The table lists the density, Fermi velocity and volume per atom of 9 crystals with the fluorite structure, as calculated with WC in Quantum ESPRESSO.

```
crystal,density (g/cm³),mean Fermi velocity (×10⁵ m/s),volume per atom (Å³)
NiSi2,4.837,6.684,13.14
CoSi2,5.072,7.537,12.56
RuSi2,5.814,5.542,14.97
ZnGa2,6.378,13.244,17.78
AlMo2,7.040,3.446,17.21
ZnIn2,7.103,13.399,22.99
IrSi2,8.955,8.200,15.35
CoMo2,9.102,3.347,15.25
AuSn2,9.604,9.543,25.03
```

A higher density is in general accompanied by a larger volume per atom. One departure is seen for CoMo2, whose density of 9.102 g/cm³ is higher than the 6.378 g/cm³ of ZnGa2, while its volume per atom of 15.25 Å³ is smaller than the 17.78 Å³ of ZnGa2. The density of a crystal equals its mean atomic mass divided by its volume per atom. If these are given in u and Å³, multiplication by 1.6605 converts the result to g/cm³.